Calculations with HISS in the unnamed plane-wave code gave effective electron mass, effective hole mass and band gap for 7 crystals of four elements. The results are listed below. Before these calculations, the structures had been relaxed with HSE06. Unlike the other values, the mean atomic mass is fixed by the formula.

| crystal | mean atomic mass (u) | electron mass (mₑ) | hole mass (mₑ) | band gap (eV) |
|---|---|---|---|---|
| CdHg2Se2S (Cmc2_1) | 117 | 0.1 | 0.2 | 0.97 |
| Cd3Hg2SeS4 (I-4m2) | 95 | 0.1 | 0.4 | 1.38 |
| Ag2GeTeS2 (Imm2) | 80 | 0.2 | 0.3 | 1.39 |
| Al3AgP2Te2 (P-4m2) | 63 | 0.4 | 0.6 | 1.49 |
| Cd2SiSnP4 (I-4) | 62 | 0.2 | 0.4 | 2.39 |
| Zn2Cd2SeS3 (R3m) | 66 | 0.2 | 0.4 | 2.62 |
| LaLu3Al4O12 (Im-3m) | 48 | 0.4 | 0.8 | 5.53 |

- LaLu3Al4O12 has the largest band gap in the table, 5.53 eV. The smallest band gap belongs to CdHg2Se2S, with 0.97 eV.
- Sorted by band gap, the crystals show a mostly falling mean atomic mass. A crystal with a larger band gap usually has a lower mean atomic mass.
- Compare Zn2Cd2SeS3 and Al3AgP2Te2. For Zn2Cd2SeS3, the band gap is 2.62 eV, for Al3AgP2Te2 it is 1.49 eV. So the band gap of Zn2Cd2SeS3 is larger. But the mean atomic mass of Zn2Cd2SeS3, 66 u, is higher than that of Al3AgP2Te2, 63 u.
- The crystals that contain sulfur number 4. Their band gap is 1.59 eV on average, against 3.14 eV for the others.